This table gives the band gaps of 14 crystals of three elements, as obtained from PBE calculations carried out in GPAW with local orbitals. The crystal structures used here had been relaxed beforehand with PBEsol. The column with the mean atomic mass contains no calculated values. These follow from the formula of each crystal.

| crystal | structure | band gap (eV) | mean atomic mass (u) |
|---|---|---|---|
| NbWMo | P3m1 | 0.000 | 124.23 |
| Ta2AsP | Amm2 | 0.000 | 116.95 |
| Cu6PtRh | P-6m2 | 0.000 | 84.91 |
| CoCu6Pt | P-6m2 | 0.000 | 79.41 |
| In4AsP3 | P-4m2 | 0.419 | 78.39 |
| ZrCoP | half-Heusler | 1.319 | 60.38 |
| Ga4AsP3 | Amm2 | 1.391 | 55.84 |
| Hf2TiO6 | I4/mmm | 1.431 | 55.65 |
| HfGeO4 | Cmmm | 1.468 | 52.52 |
| ZrTiN2 | P4/mmm | 0.000 | 41.78 |
| Al2AsP | R3m | 1.395 | 39.96 |
| ZrSiC2 | P6_3mc | 0.823 | 35.83 |
| TiSi3O8 | Cmmm | 1.645 | 21.68 |
| Si3CO8 | Cmmm | 1.981 | 18.69 |

In most cases, a larger band gap goes together with a lower mean atomic mass. The trend does not hold for ZrCoP and ZrTiN2. Although ZrCoP has the larger band gap of the two (1.319 eV against 0.000 eV), its mean atomic mass is higher than that of ZrTiN2 (60.38 u against 41.78 u).